Calculated values of maximum shift of a host atom and outward shift of the neighbours for aluminium vacancies in crystals that contain arsenic

For 10 aluminium vacancies in crystals that contain arsenic, the table gives the maximum shift of a host atom and outward shift of the neighbours. The values come from calculations with PET-OMat-S+D3(BJ), carried out in UPET.

\begin{tabular}{lrrrr}
\hline
crystal & crystal structure & defect & max. shift of a host atom (Å) & mean outward shift of neighbours (Å) \\
\hline
Al3GaSb2As2 & Pm & Al vacancy (site 3 of 3), cell of 31 atoms & 0.46 & -0.32 \\
Al2GaAs3 & P3m1 & Al vacancy (site 1 of 2), +1\% biaxial strain in the (0001) plane, cell of 53 atoms & 0.43 & -0.30 \\
GaAlAs2 & R3m & Al vacancy, cell of 27 atoms & 0.28 & -0.27 \\
Al6As5P & Cm & Al vacancy (site 3 of 4), cell of 35 atoms & 0.41 & -0.23 \\
AlGa5As6 & P3m1 & Al vacancy, cell of 47 atoms & 0.37 & -0.21 \\
Al2Ga3As5 & R3m & Al vacancy (site 1 of 2), cell of 39 atoms & 0.40 & -0.20 \\
Al2AsP & R3m & Al vacancy (next to 1 As and 3 P), cell of 27 atoms & 0.34 & -0.16 \\
Al5AsP4 & R3m & Al vacancy (site 3 of 5), cell of 29 atoms & 0.27 & -0.15 \\
Al4AsP3 & Cm & Al vacancy (site 2 of 4), cell of 31 atoms & 0.21 & -0.14 \\
Al3As2P & P3m1 & Al vacancy (next to 3 As and 1 P), cell of 23 atoms & 0.22 & -0.13 \\
\hline
\end{tabular}

Of all crystals in the table, the Al vacancy in Al3As2P has the largest outward shift of the neighbours, at -0.13 Å. The smallest outward shift of the neighbours belongs to the Al vacancy in Al3GaSb2As2, at -0.32 Å. The maximum shift of a host atom mostly falls as the outward shift of the neighbours rises. One exception is the Al vacancy in Al2Ga3As5. Its outward shift of the neighbours of -0.20 Å exceeds the -0.27 Å of the Al vacancy in GaAlAs2, but its maximum shift of a host atom (0.40 Å) is larger than that of the Al vacancy in GaAlAs2 (0.28 Å). Of the crystals in the table, 5 contain gallium. Their outward shift of the neighbours averages -0.26 Å, against -0.16 Å for the others.